Below are 9 films that contain molybdenum. For each one, the table gives density of states near the Fermi level and work function. The values come from LDA calculations in GPAW 26.7.0. Geometry: relaxed with PBEsol before the calculations shown here.

| crystal | crystal structure | film | DOS within 0.2 eV of the Fermi level (states/eV per atom) | work function (eV) |
|---|---|---|---|---|
| Ti2Mo5(100) | C2/m | 9.8 Å | 0.94 | 4.0 |
| NbWMo(110) | – | 9 Å, Nb at the surface | 0.79 | 4.8 |
| NbW2Mo(010) | – | 9 Å, Nb at the surface | 0.71 | 4.9 |
| Ag2Pt4Mo3(001) | – | 12 Å, Ag at the surface | 0.73 | 5.0 |
| WMo2(110) | – | 9 Å, Mo at the surface | 0.85 | 5.0 |
| WMoN(110) | I4_1md | 4.5 Å | 0.98 | 4.5 |
| Mo2C(001) | Pbcn | 7.8 Å | 0.77 | 4.0 |
| ZrIr2MoSi2(010) | Pmc2_1 | 7.2 Å | 0.91 | 4.1 |
| RuWMo(010) | – | 9 Å, Ru at the surface | 1.17 | 5.1 |

RuWMo(010) has the highest density of states near the Fermi level, at 1.17 states/eV per atom. NbW2Mo(010) has the lowest, at 0.71 states/eV per atom. In this table, density of states near the Fermi level and work function show no clear relation.